## Computed values of formation energy and minimum optical phonon frequency for crystals that contain nitrogen

I used VASP with PBE to calculate the formation energy and minimum optical phonon frequency of 11 crystals that contain nitrogen. The table collects the results.

| crystal | structure | formation energy (eV/atom) | min. optical phonon at Γ (cm⁻¹) |
|---|---|---|---|
| Ni2CN | P4/mmm | 0.84 | −379 |
| Hf4CN3 | C2/m | −1.62 | 117 |
| In2AsN | P3m1 | 0.16 | 32 |
| CdGeBiN | P3m1 | 0.37 | 49 |
| Zr3TiN4 | P4/mmm | −1.71 | 137 |
| Li3NO4 | Pnma | −1.26 | 98 |
| Si2GeN4 | R3m | −0.60 | 212 |
| GaAl3N4 | Pm | −1.17 | 172 |
| Hf3TiC2N2 | P4mm | −1.38 | 107 |
| ScAlGa2N4 | R3m | −0.73 | 111 |
| Al3P2N | P3m1 | −0.59 | 93 |

The minimum optical phonon frequency of Si2GeN4, 212 cm⁻¹, is the highest in the table, and that of Ni2CN, −379 cm⁻¹, is the lowest. In most pairs of crystals, the one with the higher formation energy has the lower minimum optical phonon frequency. I note Si2GeN4 and Hf3TiC2N2 as one departure from the rule. The formation energy of Si2GeN4 (−0.60 eV/atom) is higher than that of Hf3TiC2N2 (−1.38 eV/atom), and still its minimum optical phonon frequency, 212 cm⁻¹, is higher than 107 cm⁻¹. I find another exception in GaAl3N4 versus Hf4CN3. The formation energy is higher for GaAl3N4, −1.17 eV/atom against −1.62 eV/atom, but the minimum optical phonon frequency of GaAl3N4 (172 cm⁻¹) is higher than that of Hf4CN3 (117 cm⁻¹). For the crystals that contain carbon, 3 in all, the minimum optical phonon frequency averages −52 cm⁻¹, while the others average 113 cm⁻¹. In the phonon table, negative frequencies stand for imaginary ones. An imaginary frequency means that the structure is not stable in this form.